The table lists the change in volume per atom and density of states near the Fermi level of 12 antimony-doped crystals, calculated with r2SCAN+rVV10 in the unnamed code.

```
crystal    crystal structure                      defect  change in volume (%)  DOS within 0.4 eV of the Fermi level (states/eV per atom)
Li7Pb2                  Cmmm  Sb-doped, cell of 36 atoms                 −0.52                                                        0.2
TaWSe2S2                P3m1  Sb-doped, cell of 24 atoms                  1.58                                                        0.5
CoSi2               fluorite  Sb-doped, cell of 24 atoms                  7.18                                                        0.2
BaRuO3              P6_3/mmc  Sb-doped, cell of 30 atoms                  2.31                                                        0.6
Ge3Bi2Te6                R3m  Sb-doped, cell of 33 atoms                 −0.71                                                        0.2
HfNbS4                 P-3m1  Sb-doped, cell of 24 atoms                  3.82                                                        0.2
Ti2Te2C               I4/mmm  Sb-doped, cell of 25 atoms                 −0.42                                                        0.6
HfNi2Si2              I4/mmm  Sb-doped, cell of 25 atoms                  3.32                                                        0.5
Sr2RuO4               I4/mmm  Sb-doped, cell of 35 atoms                  1.71                                                        0.4
AlNi               CsCl type  Sb-doped, cell of 32 atoms                  2.03                                                        0.4
Ir5Sn7                  I4mm  Sb-doped, cell of 36 atoms                  0.16                                                        0.3
NiSi2               fluorite  Sb-doped, cell of 24 atoms                  4.42                                                        0.3
```

The change in volume per atom ranges from −0.71 % for Sb-doped Ge3Bi2Te6 to 7.18 % for Sb-doped CoSi2. No evident pattern links the change in volume per atom to the density of states near the Fermi level among these crystals. Averaged over the 3 crystals that contain silicon, the change in volume per atom is 4.97 %, against 1.11 % for the rest.